The table below lists 10 films with (11-20) faces that contain fluorine with their electron affinity, ionisation energy and band gap, all of them calculated with HSE06@PBE in GPAW. The starting point is a set of structures relaxed with PBEsol, a different method from the one behind these results.

```
crystal,crystal structure,film,electron affinity (eV),ionisation energy (eV),band gap (eV)
LiAgF2(11-20),P6_3/mmc,7.3 Å,4.16,7.734,3.6
AgHF2(11-20),R-3m,3.7 Å,3.49,8.001,4.5
CsBrF6(11-20),R-3,4.0 Å,4.01,8.992,5.0
KBrF6(11-20),R-3,7.6 Å,4.26,9.479,5.2
CsBiHF5(11-20),–,"8 Å, H at the surface",4.07,9.585,5.5
CaCdF4(11-20),R-3m,5.7 Å,2.47,8.415,5.9
CaHfO2F2(11-20),R3m,5.5 Å,2.24,8.424,6.2
Ba2CaF6(11-20),P-3m1,8.5 Å,0.73,8.271,7.5
Cs2SnF6(11-20),P-3m1,6.3 Å,1.83,9.533,7.7
CsNbF6(11-20),R-3,12.0 Å,3.14,11.220,8.1
```

If you run down the column, KBrF6(11-20) has the largest electron affinity at 4.26 eV, and Ba2CaF6(11-20) has the smallest at 0.73 eV. Looking across the table, a larger electron affinity tends to come with a smaller band gap. The tendency does not hold for every pair. KBrF6(11-20) has the larger electron affinity (4.26 eV against 3.49 eV for AgHF2(11-20)), yet its band gap of 5.2 eV is larger than that of AgHF2(11-20), at 4.5 eV. Another exception shows up when you put CsNbF6(11-20) next to CaHfO2F2(11-20). The electron affinity of CsNbF6(11-20) is larger, 3.14 eV to 2.24 eV, while its band gap is larger, 8.1 eV to 6.2 eV. Of the crystals here, 3 contain calcium. Their mean electron affinity is 1.81 eV, against 3.57 eV for the others.